Mean nearest-neighbour distance, formation energy and density across crystals of space group P2_1/c

The following table collects calculated values of the mean nearest-neighbour distance, formation energy and density for 10 crystals of space group P2_1/c. Each value was obtained with SevenNet-l3i5, as implemented in SevenNet.

```
crystal   mean nearest-neighbour distance (Å)  formation energy (eV/atom)  density (g/cm³)
AgP2                                   2.3148                     -0.0363             4.87
CoAs2                                  2.3436                     -0.3448             7.34
Na2ZnSe2                               2.6458                     -0.9448             3.59
Na2ZnO2                                2.1090                     -1.3802             3.48
NbNO                                   2.0316                     -1.6535             6.12
TaNO                                   2.0391                     -1.9435            10.70
HfGeO4                                 1.9388                     -2.5101             7.81
MgSiO3                                 1.7092                     -2.8056             3.09
ZrSiO4                                 1.8417                     -2.8150             4.90
HfO2                                   2.0835                     -3.5554             9.97
```

In general, the mean nearest-neighbour distance rises with the formation energy, though not in every case. The tendency does not hold for HfGeO4 and HfO2: HfGeO4 has the higher formation energy, -2.5101 eV/atom against -3.5554 eV/atom, but a smaller mean nearest-neighbour distance, 1.9388 Å against 2.0835 Å. AgP2 and Na2ZnSe2 form a second exception. AgP2 has the higher formation energy of the two, at -0.0363 eV/atom against -0.9448 eV/atom. Its mean nearest-neighbour distance, however, is smaller than that of Na2ZnSe2, at 2.3148 Å against 2.6458 Å. The mean nearest-neighbour distance ranges from 1.7092 Å for MgSiO3 to 2.6458 Å for Na2ZnSe2.